## Crystals of space group P6_3/mmc: bulk modulus and mean nearest-neighbour distance

This table covers 11 crystals of space group P6_3/mmc. For each one it gives the bulk modulus and mean nearest-neighbour distance. We calculated these with PBE, using VASP.

```
crystal,bulk modulus (GPa),mean nearest-neighbour distance (Å)
CsHgSb,19.3,3.29
LiBeSb,38.3,2.62
InCuSe2,44.9,2.40
CaIn2As2,46.0,2.80
Al,77.6,2.85
TaGe,114.8,2.56
InCuO2,119.8,1.94
GaAgO2,135.5,2.05
ScInO3,151.6,2.11
YAlO3,171.5,1.95
C,434.8,1.54
```

Of all the crystals, CsHgSb has the largest mean nearest-neighbour distance (3.29 Å). C has the smallest mean nearest-neighbour distance (1.54 Å). The bulk modulus and the mean nearest-neighbour distance tend to move in opposite directions. A crystal with a higher bulk modulus usually has a smaller mean nearest-neighbour distance.

An exception is Al. Its bulk modulus is higher than that of LiBeSb, at 77.6 GPa against 38.3 GPa. Its mean nearest-neighbour distance is larger, though, at 2.85 Å against 2.62 Å. ScInO3 and InCuO2 are also an exception. ScInO3 has the higher bulk modulus (151.6 GPa against 119.8 GPa), but its mean nearest-neighbour distance is larger (2.11 Å against 1.94 Å).